This table gives calculated density, formation energy and mean nearest-neighbour distance for 11 crystals that contain sodium. All values come from PET-OMat-S calculations that we run in UPET.

```
crystal	density (g/cm³)	formation energy (eV/atom)	mean nearest-neighbour distance (Å)
K3NaHg8 (P3m1)	7.7	-0.238	3.3304
NaAuB2Te4 (I422)	6.7	0.147	2.4826
NaCu2 (cubic Laves)	5.3	0.090	2.6989
NaAg2BN2 (I4/mmm)	5.2	0.095	1.9606
NaZnAs (half-Heusler)	4.2	-0.291	2.7508
NaLiNbSe2 (P3m1)	4.2	-0.686	2.6790
NaLiAl2Se4 (C222_1)	3.1	-1.037	2.4739
Na2Ca2SbAs (P4mm)	2.7	-0.706	2.9775
Na2LiScCl6 (Fm-3m)	2.1	-2.011	2.6897
KNa2Cl3 (Immm)	2.0	-1.980	2.8674
Na2S (Pnma)	2.0	-1.044	2.7964
```

As a rule, the table shows a higher density for crystals whose formation energy is higher. NaAg2BN2 does not follow this trend. Its formation energy is higher than that of K3NaHg8 (0.095 eV/atom against -0.238 eV/atom), but its density is lower (5.2 g/cm³ against 7.7 g/cm³). If we split the table, the 3 crystals that contain lithium reach a mean formation energy of -1.245 eV/atom, and the rest reach -0.491 eV/atom. Of all the crystals here, NaAuB2Te4 shows the highest formation energy, at 0.147 eV/atom, while Na2LiScCl6 shows the lowest formation energy, at -2.011 eV/atom. Whether all of these crystals can be made is a question these calculations do not answer, and some of them exist only on paper.